The work function and surface energy shown below for 8 films that contain calcium were calculated with PBE, with every run done in VASP 6.6.1.

```
crystal          crystal structure    film  work function (eV)  surface energy (J/m²)
CaLiMg2(110)                P4/mmm  10.2 Å               3.133                  0.561
CaGa2Sb2(11-20)               R-3m   6.5 Å               4.049                  0.599
CaLi2Si(110)                P4/mmm   7.5 Å               3.105                  0.354
Ca2LiMg(110)               Heusler   5.6 Å               2.845                  0.497
CaPd2Ge2(100)               I4/mmm   4.4 Å               4.011                  0.884
CaAg(100)                     Cmcm   6.2 Å               3.269                  0.668
CaBe2Ge2(100)               P4/nmm   6.1 Å               4.155                  0.948
CaSi2(11-20)                  R-3m   5.8 Å               3.622                  0.782
```

At the two ends of the work function range stand CaBe2Ge2(100), at the top with 4.155 eV, and Ca2LiMg(110), at the bottom with 2.845 eV. Sorting the table by work function shows the surface energy mostly increasing along with it. CaGa2Sb2(11-20) goes against the trend when set beside CaSi2(11-20). Its work function is larger, 4.049 eV against 3.622 eV, while its surface energy is lower, 0.599 J/m² against 0.782 J/m².